**Computed ionisation energy, electron affinity and band gap of films with (11-20) faces that contain arsenic**

We calculated the ionisation energy, electron affinity and band gap of 18 films with (11-20) faces that contain arsenic with LDA in SIESTA 5.4.2, and the table collects the results. Each crystal structure had been relaxed with PBE beforehand.

| crystal | crystal structure | film | ionisation energy (eV) | electron affinity (eV) | band gap (eV) |
|---|---|---|---|---|---|
| Al3GaSb3As(11-20) | R3m | 4.3 Å | 5.2 | 3.721 | 1.5 |
| In5AsP4(11-20) | R3m | 8.5 Å | 5.3 | 4.172 | 1.1 |
| AlGaAsN(11-20) | R3m | 5.3 Å | 4.9 | 4.439 | 0.5 |
| GaInSbAs(11-20) | R3m | 8.8 Å | 4.8 | 4.121 | 0.7 |
| AlGa2In2As5(11-20) | R3m | 8.4 Å | 5.2 | 4.125 | 1.1 |
| Al3SbAs2(11-20) | P3m1 | 8.3 Å | 5.2 | 4.229 | 0.9 |
| Al2InSb2As(11-20) | P3m1 | 6.6 Å | 5.0 | 4.760 | 0.3 |
| AlGa2As3(11-20) | P3m1 | 4.1 Å | 5.5 | 3.730 | 1.7 |
| In4AsP2N(11-20) | R3m | 10.2 Å | 5.1 | 4.681 | 0.4 |
| Y4CdAs4S(11-20) | R3m | 9.0 Å | 4.5 | 3.399 | 1.1 |
| Ga2InSbAs2(11-20) | P3m1 | 6.4 Å | 5.0 | 4.654 | 0.3 |
| Ga2AsP(11-20) | R3m | 4.0 Å | 5.5 | 3.724 | 1.8 |
| K4BeAsP(11-20) | R3m | 8.5 Å | 2.4 | 2.254 | 0.2 |
| GaInAs2(11-20) | R3m | 4.2 Å | 5.4 | 3.816 | 1.6 |
| Al2GaAsP2(11-20) | P3m1 | 7.9 Å | 5.5 | 4.337 | 1.2 |
| Ga5SbAs2P2(11-20) | R3m | 6.1 Å | 5.2 | 4.879 | 0.3 |
| Al5As2P3(11-20) | R3m | 7.9 Å | 5.6 | 4.401 | 1.2 |
| GaInBAs3(11-20) | P3m1 | 5.9 Å | 4.9 | 4.794 | 0.2 |

A higher ionisation energy tends to go with a larger band gap in this table. The tendency does not hold for Ga5SbAs2P2(11-20) and Y4CdAs4S(11-20). Although Ga5SbAs2P2(11-20) has the higher ionisation energy, 5.2 eV compared with 4.5 eV, its band gap of 0.3 eV is smaller than the 1.1 eV of Y4CdAs4S(11-20). A second case of this kind involves Al2InSb2As(11-20) and GaInSbAs(11-20). Here Al2InSb2As(11-20) has the higher ionisation energy (5.0 eV versus 4.8 eV), and still the band gap of Al2InSb2As(11-20), 0.3 eV, is smaller than that of GaInSbAs(11-20), 0.7 eV. Of all entries, Al5As2P3(11-20) has the highest ionisation energy (5.6 eV) and K4BeAsP(11-20) has the lowest (2.4 eV). The ionisation energy is 5.2 eV for AlGa2In2As5(11-20) and 5.1 eV for In4AsP2N(11-20), nearly the same. The band gap, however, is 1.1 eV for AlGa2In2As5(11-20) and 0.4 eV for In4AsP2N(11-20).